**Crystals of space group P-4m2 that contain oxygen: calculated maximum zone-centre phonon frequency without LO shift, minimum optical phonon frequency and mean nearest-neighbour distance**

For 10 crystals of space group P-4m2 that contain oxygen, maximum zone-centre phonon frequency without LO shift, minimum optical phonon frequency and mean nearest-neighbour distance were computed using r2SCAN in VASP 6.6.1, and the results are collected below.

| crystal | max. phonon at Γ, no LO shift (cm⁻¹) | min. optical phonon at Γ (cm⁻¹) | mean nearest-neighbour distance (Å) |
|---|---|---|---|
| Al2CO | 817.32 | 310.1 | 1.924 |
| MgCd3O4 | 544.60 | 55.0 | 2.123 |
| HfGeO4 | 751.27 | −54.4 | 1.931 |
| ScTaO4 | 691.59 | −138.5 | 2.017 |
| ScNbO4 | 665.95 | −150.6 | 2.010 |
| YTaO4 | 674.87 | −179.1 | 2.098 |
| LuNbO4 | 658.19 | −188.9 | 2.071 |
| YNbO4 | 657.90 | −204.0 | 2.093 |
| LaTaO4 | 657.15 | −218.6 | 2.159 |
| LaNbO4 | 642.00 | −238.7 | 2.154 |

Broadly, where the mean nearest-neighbour distance is larger, the maximum zone-centre phonon frequency without LO shift is lower. YTaO4 and LuNbO4 go against this: YTaO4 has the larger mean nearest-neighbour distance (2.098 Å against 2.071 Å), yet its maximum zone-centre phonon frequency without LO shift is higher, 674.87 cm⁻¹ against 658.19 cm⁻¹. The mean nearest-neighbour distance ranges from 1.924 Å for Al2CO to 2.159 Å for LaTaO4. In ScNbO4 2.010 Å, YNbO4 2.093 Å, LaNbO4 2.154 Å, only one element changes, moving down its group, and each step raises the mean nearest-neighbour distance. In the phonon table, a negative frequency stands for an imaginary one. Any such entry means the structure is not stable in this form.